Results for point defects in crystals that contain nickel: defect formation energy, maximum shift of a host atom and outward shift of the neighbours

Calculated defect formation energy, maximum shift of a host atom and outward shift of the neighbours for 8 point defects in crystals that contain nickel are tabulated here. Method: PET-OMat-S, program: UPET.

```
crystal   crystal structure                                                                 defect  defect formation energy (eV)  max. shift of a host atom (Å)  mean outward shift of neighbours (Å)
CoNiSi4                R-3m                                    Si-on-Ni antisite, cell of 24 atoms                           3.2                           0.12                                  0.12
LaNi2B2C             I4/mmm                                     Ni-on-B antisite, cell of 30 atoms                           1.8                           0.27                                  0.27
Ni                     R-3m  Ni vacancy, +1.6% biaxial strain in the (111) plane, cell of 26 atoms                           1.7                           0.03                                 −0.03
NiSe                    R3m                                           Se vacancy, cell of 29 atoms                           1.7                           0.15                                  0.12
AlNi3            Cu3Au type                                           Ni vacancy, cell of 31 atoms                           1.7                           0.04                                 −0.02
Ni23B6                Fm-3m                            Ni vacancy (next to 4 Ni), cell of 28 atoms                           0.7                           0.10                                 −0.10
Fe8Co3Ni              Pm-3m                                    Fe-on-Co antisite, cell of 24 atoms                           0.5                           0.01                                  0.01
FeCo8Ni3              P-31m      Ni-on-Co antisite (next to 8 Co, 1 Fe and 3 Ni), cell of 36 atoms                           0.0                           0.01                                  0.00
```

As a rule, though not without exceptions, a crystal with a larger maximum shift of a host atom also has a higher defect formation energy. Not every pair follows this. For the Ni vacancy in Ni23B6 the maximum shift of a host atom is 0.10 Å, for the Ni vacancy in Ni it is 0.03 Å, yet the defect formation energy of the Ni vacancy in Ni23B6, at 0.7 eV, is lower than the 1.7 eV of the Ni vacancy in Ni.